## Computed elastic constant C12, elastic constant C11 and minimum optical phonon frequency of crystals of three elements

For 10 crystals of three elements we calculated the elastic constant C12, elastic constant C11 and minimum optical phonon frequency with MACE-MPA-0 in MACE, and the results are gathered in the table below.

| crystal | C12 (GPa) | C11 (GPa) | min. optical phonon at Γ (cm⁻¹) |
|---|---|---|---|
| Zn4As2Se (P-6m2) | 46.0 | 78.53 | -93.59 |
| Pt2SiGe (P4/mmm) | 142.9 | 120.22 | -56.60 |
| Zr2VN (P6_3/mmc) | 223.7 | 98.21 | 19.77 |
| Zr2TiSe6 (P-3m1) | 50.5 | 203.45 | 33.87 |
| TiNbNi4 (F-43m) | 146.6 | 281.05 | 56.77 |
| In4NiCu (I422) | 55.2 | 111.77 | 72.64 |
| FeCo2Ni (P3m1) | 144.5 | 273.77 | 85.55 |
| MnCoNi2 (R3m) | 131.5 | 309.12 | 100.52 |
| TiCoBi (half-Heusler) | 102.2 | 245.18 | 210.43 |
| PtMoSi (half-Heusler) | 209.9 | 218.70 | 218.46 |

Sorting the table by minimum optical phonon frequency shows the elastic constant C11 mostly rising with it, so crystals with a higher minimum optical phonon frequency usually have a higher elastic constant C11. The tendency does not hold for PtMoSi and TiNbNi4. Although the minimum optical phonon frequency of PtMoSi is higher (218.46 cm⁻¹ against 56.77 cm⁻¹), its elastic constant C11 is lower than that of TiNbNi4 (218.70 GPa against 281.05 GPa). In4NiCu and Zr2TiSe6 also go against the tendency. The minimum optical phonon frequency of In4NiCu is higher at 72.64 cm⁻¹, compared with 33.87 cm⁻¹ for Zr2TiSe6, but its elastic constant C11 is lower, 111.77 GPa against 203.45 GPa. PtMoSi shows the highest minimum optical phonon frequency in this set, 218.46 cm⁻¹, and Zn4As2Se the lowest, -93.59 cm⁻¹. If we separate out the 3 crystals that contain cobalt, their mean minimum optical phonon frequency is 132.17 cm⁻¹, against 35.90 cm⁻¹ for the remainder of the table. Any row of the table that contains a negative frequency marks an imaginary mode, and a structure with such a mode is not stable in the arrangement shown.